For 13 crystals that contain iridium, the formation energy, density and volume per atom were calculated with PBE using CP2K, and the results are given below. Values of mean atomic mass follow from each formula and are not outputs of the calculations.

| crystal | structure | formation energy (eV/atom) | mean atomic mass (u) | density (g/cm³) | volume per atom (Å³) |
|---|---|---|---|---|---|
| Ir3Pb2Se2 | R-3m | 0.05 | 164.1 | 12.8 | 21.367 |
| Al3CuIrMo3 | P3m1 | -0.09 | 78.1 | 8.1 | 15.947 |
| AlPt2Ir2As | P4mm | -0.17 | 146.1 | 15.2 | 15.940 |
| Al3Cu2Ir | Fmm2 | -0.25 | 66.7 | 7.9 | 14.111 |
| NiIr3Si2Ge2 | Fmm2 | -0.25 | 104.6 | 12.3 | 14.162 |
| Al3Cu3Ir2 | P-6m2 | -0.31 | 82.0 | 9.2 | 14.876 |
| IrAs2 | P2_1/c | -0.42 | 114.0 | 10.4 | 18.169 |
| YMgIr | Imma | -0.45 | 101.8 | 8.3 | 20.251 |
| Ti4Au3Ir | P4/mmm | -0.46 | 121.8 | 12.1 | 16.753 |
| NiIrSi2 | Pmm2 | -0.50 | 76.8 | 10.0 | 12.770 |
| Ir4Si3Ge | Pm | -0.51 | 115.7 | 12.9 | 14.871 |
| Co2Ni4PtIrSi8 | Pm | -0.52 | 60.3 | 7.8 | 12.834 |
| TiIrO4 | P2_1/c | -1.72 | 50.7 | 8.5 | 9.884 |

Where the volume per atom is larger, the mean atomic mass is usually higher too. YMgIr has a larger volume per atom than AlPt2Ir2As (20.251 Å³ against 15.940 Å³), yet its mean atomic mass is lower: 101.8 u against 146.1 u. A further exception is Al3CuIrMo3, which has a larger volume per atom than NiIr3Si2Ge2 (15.947 Å³ against 14.162 Å³) but a lower mean atomic mass (78.1 u against 104.6 u).